The densities of states near the Fermi level in this table belong to 10 crystals that contain carbon and result from calculations with r2SCAN in VASP 6.6.1. The structures come from an earlier relaxation with PBE, not with the method used here. Unlike the other columns, the mean atomic mass comes from the chemical formula, not from a calculation.

```
crystal     structure  DOS within 0.2 eV of the Fermi level (states/eV per atom)  mean atomic mass (u)
HfNb2SiC2        P3m1                                                       0.40                 69.40
NbMoCN           P3m1                                                       0.29                 53.72
Si5Ge2C3        I-4m2                                                       0.15                 32.17
Ta2NbCN2         P3m1                                                       0.39                 82.47
Hf2TaVC2           Cm                                                       0.56                102.15
Ta2Cr3CN4        P3m1                                                       0.47                 58.59
HfTiSiC        Pmc2_1                                                       0.29                 66.61
HfTa2Nb2C5       Imm2                                                       0.28                 78.63
VSnPbC           P3m1                                                       0.53                 97.22
Si3Ge2C          Imm2                                                       0.07                 40.25
```

Of all entries, Hf2TaVC2 shows the highest density of states near the Fermi level (0.56 states/eV per atom) and Si3Ge2C the lowest (0.07 states/eV per atom). Sort the table by density of states near the Fermi level, and the mean atomic mass mostly increases along with it. Ta2Cr3CN4 and HfTa2Nb2C5 go against the tendency. The density of states near the Fermi level of Ta2Cr3CN4 is higher (0.47 states/eV per atom, compared with 0.28 states/eV per atom), and still its mean atomic mass is lower: 58.59 u compared with 78.63 u. Averaged over the 4 crystals that contain silicon, the density of states near the Fermi level comes to 0.23 states/eV per atom. The other crystals give a mean of 0.42 states/eV per atom.